# Calculated mean nearest-neighbour distance and density for crystals that contain sulfur

This table holds the calculated mean nearest-neighbour distance and density of 10 crystals that contain sulfur. The calculations were done in MACE 0.3.16 at the MACE-MPA-0 level. Keep in mind that the mean atomic mass comes from the chemical formula, not from the calculations.

```
crystal              mean nearest-neighbour distance (Å)  density (g/cm³)  mean atomic mass (u)
Sn2Pb3Te3SeS (C2)                                   3.07              7.1                135.29
BaCa2PbBiSbS (I4mm)                                 2.97              5.4                112.50
BaSrZr2S6 (P-6m2)                                   2.74              3.8                 59.98
GeBi2Te2S2 (Imm2)                                   2.69              6.3                115.70
Cd3HgSe2S2 (P3m1)                                   2.63              5.5                 94.99
MnS (NiAs type)                                     2.57              4.3                 43.50
MnCdS2 (P3m1)                                       2.49              3.9                 57.87
LaNbPb2S3O3 (Pmm2)                                  2.33              5.4                 79.04
Li4SO (P4/mmm)                                      2.22              1.8                 12.64
Cd2SeSO8 (Pm)                                       1.70              4.7                 38.65
```

On the whole, a larger mean nearest-neighbour distance tends to come with a higher mean atomic mass. This does not hold for BaSrZr2S6 and Cd3HgSe2S2. The mean nearest-neighbour distance of BaSrZr2S6 is larger (2.74 Å against 2.63 Å), but its mean atomic mass of 59.98 u is lower than the 94.99 u of Cd3HgSe2S2. A further case that runs against the tendency: MnS has a larger mean nearest-neighbour distance than LaNbPb2S3O3 (2.57 Å and 2.33 Å), and still its mean atomic mass is lower, at 43.50 u compared with 79.04 u for LaNbPb2S3O3. The mean nearest-neighbour distance is largest for Sn2Pb3Te3SeS (3.07 Å) and smallest for Cd2SeSO8 (1.70 Å). BaSrZr2S6 and GeBi2Te2S2 have nearly the same mean nearest-neighbour distance (2.74 Å and 2.69 Å), but clearly different values of the mean atomic mass: 59.98 u and 115.70 u.

Keep in mind that calculations like these don't show whether all of these crystals can actually be made. Some of them exist only on paper.